Results for crystals that contain oxygen: Young's modulus, density, formation energy and bulk modulus

Using MACE 0.3.16 and MACE-MPA-0, we obtained the Young's modulus, density, formation energy and bulk modulus of 11 crystals that contain oxygen, listed in the table that follows.

| crystal | structure | Young's modulus (GPa) | density (g/cm³) | formation energy (eV/atom) | bulk modulus (GPa) |
|---|---|---|---|---|---|
| K4Zn3CdO6 | P1 | 64 | 4.01 | -1.419 | 58 |
| Ba2LaRuO6 | R-3 | 81 | 6.29 | -2.521 | 122 |
| Ba3Sn2B6O16 | P-1 | 82 | 4.60 | -2.569 | 68 |
| BaTiSnPbO6 | Imm2 | 87 | 6.64 | -2.374 | 61 |
| LaYSiGeO7 | P1 | 105 | 4.54 | -3.066 | 111 |
| ZrTiGe4O12 | C2 | 106 | 4.07 | -2.308 | 79 |
| LuTiSO2 | P4/mmm | 116 | 6.65 | -2.384 | 130 |
| AlGa4In3O12 | P-3m1 | 179 | 6.07 | -1.994 | 165 |
| HfO2 | P2_1/c | 241 | 9.91 | -3.734 | 206 |
| ScTaO4 | P2_1 | 243 | 7.17 | -3.323 | 203 |
| GdYAl2O6 | R32 | 265 | 6.29 | -3.427 | 193 |

As a rule, though not a strict one, the bulk modulus increases along with the density. The trend does not hold for BaTiSnPbO6 and LaYSiGeO7. Although the density of BaTiSnPbO6 is higher (6.64 g/cm³ versus 4.54 g/cm³), its bulk modulus (61 GPa) is lower than that of LaYSiGeO7 (111 GPa).

Another case runs against the tendency as well. Although the density of LuTiSO2 (6.65 g/cm³) is higher than that of GdYAl2O6 (6.29 g/cm³), the bulk modulus of LuTiSO2 is lower than that of GdYAl2O6, with 130 GPa against 193 GPa. For BaTiSnPbO6 and LuTiSO2 the density is nearly the same, 6.64 g/cm³ and 6.65 g/cm³, whereas the bulk modulus differs clearly: 61 GPa for BaTiSnPbO6 and 130 GPa for LuTiSO2.